The table below lists the surface energy and band gap of 9 films that contain gallium, all calculated with r2SCAN in GPAW 26.7.0.

| crystal | crystal structure | film | surface energy (J/m²) | band gap (eV) |
|---|---|---|---|---|
| GaTlTe2(100) | I4/mcm | 4.2 Å | 0.2 | 1.1 |
| Li2GaAu(110) | F-43m | 10.9 Å | 0.9 | 0.0 |
| ZrGa2(010) | Cmmm | 6.4 Å | 1.2 | 0.0 |
| SrGaSiH(11-20) | P3m1 | 4.2 Å | 0.9 | 0.8 |
| YGa3(111) | Cu3Au type | 7.3 Å | 1.0 | 0.0 |
| GaTlSe2(100) | I4/mcm | 4.0 Å | 0.3 | 1.1 |
| GaIn2Sb3(010) | Imm2 | 13.5 Å | 0.5 | 0.5 |
| AgGaS2(110) | I-42d | 10.0 Å | 0.5 | 2.1 |
| GaAu(001) | Pnma | 12.6 Å | 1.0 | 0.0 |

On the whole, crystals with a higher surface energy have a smaller band gap, though there are exceptions. One exception is AgGaS2(110) compared with GaTlTe2(100). Although the surface energy of AgGaS2(110) is higher, at 0.5 J/m² against 0.2 J/m², its band gap of 2.1 eV is larger than the 1.1 eV of GaTlTe2(100). No crystal in the table exceeds ZrGa2(010) in surface energy, which reaches 1.2 J/m² there, and none falls below GaTlTe2(100), at 0.2 J/m².